Exercise: comparing entropy at 298 K and heat capacity at 300 K across crystals that contain titanium

Let us work through a set of 9 crystals that contain titanium. Their entropy at 298 K and heat capacity at 300 K were calculated with UPET at the PET-OMAD-S level and are listed below.

| crystal | entropy at 298 K (J/(K·mol of atoms)) | isobaric heat capacity at 300 K (J/(K·mol of atoms)) |
|---|---|---|
| TiMo2B6 (R-3m) | 14.19 | 17 |
| Ti3NbC4 (Pm-3m) | 13.87 | 18 |
| Hf3TiC4 (Pm-3m) | 19.32 | 19 |
| TiRu2Si (P4/mmm) | 23.87 | 22 |
| TiAl (P4/mmm) | 24.29 | 23 |
| ScTi (Pmma) | 32.34 | 24 |
| Ti3Hg (Pm-3n) | 31.64 | 24 |
| TiIr3 (Cu3Au type) | 32.97 | 24 |
| TiRu6W (P4/mmm) | 32.75 | 24 |

If we sort by entropy at 298 K, TiIr3 comes out on top with 32.97 J/(K·mol of atoms) and Ti3NbC4 ends up last with 13.87 J/(K·mol of atoms). As a rule, entropy at 298 K and heat capacity at 300 K move together in this table. A higher entropy at 298 K tends to come with a higher heat capacity at 300 K, though not in every case. An exception appears with TiMo2B6 and Ti3NbC4. Although TiMo2B6 has the higher entropy at 298 K (14.19 J/(K·mol of atoms) against 13.87 J/(K·mol of atoms)), its heat capacity at 300 K of 17 J/(K·mol of atoms) is lower than the 18 J/(K·mol of atoms) of Ti3NbC4.